The table below lists the distance to the site's neighbours and change in volume per atom of 11 point defects in crystals that contain molybdenum, which we calculate with PBE in GPAW.

```
crystal   crystal structure                                         defect  mean distance to neighbours (Å)  change in volume (%)
SrMoO4               I4_1/a                      W-doped, cell of 24 atoms                            1.795                  0.15
W2MoN3               Pmn2_1                                        16.7% O                            2.203                  4.90
WMoB4                 P-6m2                                          25% V                            2.271                 -1.13
NbMoCN                  R3m                                          25% O                            2.364                  1.49
WMoN2                 P-6m2  25% O, +1% biaxial strain in the (0001) plane                            2.430                 18.17
MoP                 WC type                                          25% S                            2.462                  0.07
TaWMo2              Heusler                     Mn-doped, cell of 32 atoms                            2.735                 -0.84
Mo                      bcc                                       12.5% Ta                            2.750                  1.71
Mo3Ge                 Pm-3n                     Ga-doped, cell of 32 atoms                            2.774                  0.04
RuMo                WC type                     Au-doped, cell of 36 atoms                            2.801                  0.60
Al5CuMo2             P4/mmm                                         20% Hg                            2.873                  5.53
```

In this table, the change in volume per atom does not follow the distance to the site's neighbours in any clear way. For the crystals that contain nitrogen, 3 in number, the mean change in volume per atom is 8.19 %, while the remaining crystals average 0.77 %. With 2.430 Å and 2.462 Å, the distance to the site's neighbours of WMoN2 with 25% O and MoP with 25% S is almost equal, while the change in volume per atom is 18.17 % for WMoN2 with 25% O and 0.07 % for MoP with 25% S.